Calculations with MACE-MPA-0 in MACE 0.3.16 give the shear modulus, lattice parameter a, elastic constant C12 and elastic constant C11 shown here. The set holds 9 crystals with the rock-salt structure that contain selenium.

```
crystal  shear modulus (GPa)  a (Å)  C12 (GPa)  C11 (GPa)
InSe                      16  5.961       17.2         69
PbSe                      22  6.229       16.8         97
AlSe                      26  5.455       20.5        120
CdSe                      26  5.742       36.9         97
NdSe                      27  5.978       16.7        171
LaSe                      32  6.101       19.7        162
GeSe                      33  5.662       13.8        159
ScSe                      38  5.459       15.1        187
MgSe                      42  5.500       35.5        116
```

As a rule, a higher elastic constant C11 goes with a higher shear modulus. Some crystals may not follow it. Not every crystal fits. NdSe has a higher elastic constant C11 than MgSe (171 GPa against 116 GPa), but a lower shear modulus (27 GPa against 42 GPa). Compare the two ends. MgSe shows the highest shear modulus, 42 GPa. InSe shows the lowest shear modulus, 16 GPa.